### Band gap and density of crystals that contain sulfur

Each of the 6 crystals that contain sulfur in this table has its band gap and density from a PBE calculation run in VASP 6.6.1.

```
crystal         structure  band gap (eV)  density (g/cm³)
BeS               WC type            4.1            1.295
CaMg3S4            I4/mmm            2.4            2.586
MgS                  Cmmm            2.0            1.913
GaS3             P6_3/mmc            0.0            3.658
AgPdS3   cubic perovskite            0.0            4.745
WSiS2N             P4/mmm            0.0            6.665
```

A larger band gap generally goes with a lower density here, although individual crystals may not follow it. CaMg3S4 and MgS do not fit the pattern. The band gap of CaMg3S4, 2.4 eV, is larger than that of MgS, 2.0 eV, but its density is higher: 2.586 g/cm³ versus 1.913 g/cm³.